### Computed maximum atomic spin moment and degree of spin polarisation near the Fermi level of selected crystals that contain aluminium

The table lists the maximum atomic spin moment and degree of spin polarisation near the Fermi level of 10 crystals that contain aluminium, calculated with LDA in GPAW.

```
crystal                max. spin moment of an atom (μB)  degree of spin polarisation (%)
Mn2Al2SnPb (P4mm)                                 1.597                               66
La2AlFeO6 (P4/mmm)                                2.029                               58
MnCrAl2 (Heusler)                                 2.045                               52
Ti2MnAl2FePt2 (P-4m2)                             0.953                               29
TaAlCo6 (P4/mmm)                                  0.711                               26
NbAlCo6 (P4/mmm)                                  0.647                               23
AlCo6W (P4/mmm)                                   0.405                               19
AlCo6Mo (P4/mmm)                                  0.277                               14
TaMnAlPt (F-43m)                                  0.225                               10
Ti2MnAl2FePd2 (P-4m2)                             0.292                                5
```

- Of all crystals in the table, MnCrAl2 has the largest maximum atomic spin moment, at 2.045 μB. TaMnAlPt has the smallest, at 0.225 μB.
- Crystals with a larger maximum atomic spin moment mostly also have a higher degree of spin polarisation near the Fermi level.
- MnCrAl2 has a larger maximum atomic spin moment than Mn2Al2SnPb (2.045 μB against 1.597 μB), but its degree of spin polarisation near the Fermi level is lower (52 % against 66 %).